**Films with (11-20) faces that contain nitrogen: minimum direct gap, ionisation energy and electron affinity from calculation**

The table lists the calculated minimum direct gap, ionisation energy and electron affinity of 9 films with (11-20) faces that contain nitrogen, obtained at the r2SCAN level with the unnamed plane-wave code. The structures used here had first been relaxed with PBEsol.

| crystal | crystal structure | film | minimum direct gap (eV) | ionisation energy (eV) | electron affinity (eV) |
|---|---|---|---|---|---|
| YScInN3(11-20) | P3m1 | 10.0 Å | 1.28 | 3.8 | 2.490 |
| AlGa4P2N3(11-20) | R3m | 6.8 Å | 1.64 | 5.5 | 3.844 |
| In2AsN(11-20) | R3m | 7.7 Å | 0.56 | 5.0 | 4.535 |
| Ga2AsN(11-20) | R3m | 7.1 Å | 0.81 | 5.1 | 4.335 |
| ScAl2InN4(11-20) | P3m1 | 5.0 Å | 1.60 | 4.9 | 3.341 |
| GaIn3N4(11-20) | R3m | 3.4 Å | 1.57 | 5.7 | 4.140 |
| Sc3InN4(11-20) | R-3m | 6.4 Å | 1.33 | 4.1 | 2.860 |
| In5As3N2(11-20) | R3m | 5.9 Å | 0.75 | 5.1 | 4.518 |
| In4As2PN(11-20) | R3m | 8.1 Å | 0.92 | 5.3 | 4.411 |

At one end of the range was AlGa4P2N3(11-20), with a minimum direct gap of 1.64 eV. At the other was In2AsN(11-20), with 0.56 eV. Where the minimum direct gap was larger, the electron affinity was usually smaller. The tendency did not hold for AlGa4P2N3(11-20) and YScInN3(11-20). Although AlGa4P2N3(11-20) had the larger minimum direct gap, 1.64 eV against 1.28 eV, its electron affinity was larger (3.844 eV against 2.490 eV). Averaged over the 4 crystals that contain arsenic, the minimum direct gap came to 0.76 eV. For the others it was 1.48 eV.